This table collects calculated maximum lasting d-shell moment and maximum instantaneous d-shell moment for 6 crystals that contain copper. The method throughout is PBEsol+DMFT, and the program is w2dynamics 1.1.5 on the bands of Quantum ESPRESSO 7.5. Before these calculations, the structures had been relaxed with another method, r2SCAN. The DMFT results are for the paramagnetic state at 600 K. The mean atomic mass is not a result of the calculations. It follows directly from the chemical formula.

| crystal | structure | mean atomic mass (u) | max. lasting moment of a d shell (μB) | max. instantaneous moment of a d shell (μB) |
|---|---|---|---|---|
| CuBC4N4 | P-43m | 17.8 | 0.000 | 0.348 |
| MgCu3O4 | Pm-3m | 34.9 | 0.920 | 0.961 |
| NiCuO2 | Pmmm | 38.6 | 1.813 | 1.867 |
| Co3CuPd4O8 | R-3m | 49.6 | 1.756 | 1.824 |
| Ta2CuO6 | P4_2/mnm | 57.9 | 0.914 | 0.969 |
| Zn2Ni5Cu | I4/mmm | 61.0 | 0.279 | 0.999 |

The largest maximum lasting d-shell moment in the table belongs to NiCuO2 (1.813 μB). The smallest maximum lasting d-shell moment belongs to CuBC4N4 (0.000 μB). The maximum lasting d-shell moment and the maximum instantaneous d-shell moment tend to go together here. Where the maximum lasting d-shell moment is larger, the maximum instantaneous d-shell moment is mostly larger as well. MgCu3O4 and Zn2Ni5Cu show an exception. The maximum lasting d-shell moment is larger for MgCu3O4 (0.920 μB, against 0.279 μB for Zn2Ni5Cu), yet the maximum instantaneous d-shell moment of MgCu3O4 is smaller: 0.961 μB against 0.999 μB.